Calculated formation energy and density of states near the Fermi level of crystals that contain silicon

Here we consider 11 crystals that contain silicon and report their formation energy and density of states near the Fermi level, which were calculated at the PBEsol level with SIESTA. The mean atomic mass listed in the table follows from the formula alone and was not computed.

```
crystal     structure  formation energy (eV/atom)  DOS within 0.2 eV of the Fermi level (states/eV per atom)  mean atomic mass (u)
NbSi3C4          P3m1                     -0.0401                                                      0.317                    28
TiSi2            Fddd                     -0.6808                                                      0.364                    35
Si3GeSn2C4        R3m                      0.5012                                                      0.109                    44
Nb2Si2CN         P4mm                     -0.4442                                                      0.330                    45
Nb3Si4As2        C222                     -0.5237                                                      0.325                    60
HfMoSi4        P4/mmm                     -0.5442                                                      0.275                    64
LaZn2Si2         Imm2                     -0.4031                                                      0.285                    65
SiSb        rock salt                      0.2336                                                      0.424                    75
NiPtSiGe       P2_1/m                     -0.5161                                                      0.365                    89
CoPtSi       P6_3/mmc                     -0.5049                                                      0.565                    94
SiPb            I-4m2                      0.5041                                                      0.476                   118
```

The formation energy does not follow the mean atomic mass in any recognizable way across these crystals. In terms of formation energy, the table spans from TiSi2, at -0.6808 eV/atom, up to SiPb, at 0.5041 eV/atom.

Whether all of these crystals can be prepared is not something these calculations can show, and a number of them exist only on paper.